# Calculated values: substitution energy and distance to the site's neighbours of antimony-doped crystals that contain oxygen

Below, 15 antimony-doped crystals that contain oxygen with their substitution energy and distance to the site's neighbours, each value calculated at the MACE-MPA-0 level in MACE.

| crystal | crystal structure | defect | substitution energy (eV) | mean distance to neighbours (Å) |
|---|---|---|---|---|
| Si3SnO8 | Pmmm | Sb-doped, cell of 36 atoms | 4.98 | 1.9782 |
| Si2GeO6 | C2 | Sb-doped, cell of 36 atoms | 2.47 | 1.9784 |
| TiGeO3 | – | Sb-doped, sheet, cell of 30 atoms | 0.34 | 1.9945 |
| CaCeZr2O7 | Imma | Sb-doped, cell of 44 atoms | 4.74 | 1.9986 |
| SiGeO4 | Cmmm | Sb-doped, cell of 24 atoms | 4.75 | 2.0010 |
| BaSrHfTiO6 | I-4 | Sb-doped, cell of 40 atoms | 5.18 | 2.0052 |
| MgZnSn2O6 | R3 | Sb-doped, cell of 40 atoms | 0.80 | 2.0346 |
| Zr3GeO8 | Cmmm | Sb-doped, cell of 48 atoms | 5.28 | 2.0354 |
| Si3GeO8 | R-3 | Sb-doped, cell of 24 atoms | 4.41 | 2.0363 |
| HfSiO4 | Cmmm | Sb-doped, cell of 24 atoms | 3.62 | 2.0390 |
| SnO2 | Pbcn | Sb-doped, cell of 24 atoms | 0.95 | 2.0410 |
| MgZnSn4O10 | Amm2 | Sb-doped, cell of 48 atoms | 0.94 | 2.0412 |
| BaZrO3 | I4/mcm | Sb-doped, cell of 30 atoms | 6.10 | 2.0616 |
| ZrO2 | P2_1/c | Sb-doped, cell of 48 atoms | 6.51 | 2.1646 |
| Mg5ZnO6 | P2/m | Sb-doped, cell of 48 atoms | 4.51 | 2.2877 |

- Of all entries, Sb-doped Mg5ZnO6 has the largest distance to the site's neighbours, at 2.2877 Å. Sb-doped Si3SnO8 has the smallest, at 1.9782 Å.
- Sorted by distance to the site's neighbours, the substitution energy values are scattered without a clear pattern.
- The 3 crystals that contain zinc have a mean distance to the site's neighbours of 2.1212 Å, the rest a mean of 2.0278 Å.
- The distance to the site's neighbours of Sb-doped TiGeO3 (1.9945 Å) is close to that of Sb-doped BaSrHfTiO6 (2.0052 Å). Their substitution energy values, 0.34 eV and 5.18 eV, are not.

The defects are neutral, and their energies are for atoms exchanged with the pure elements.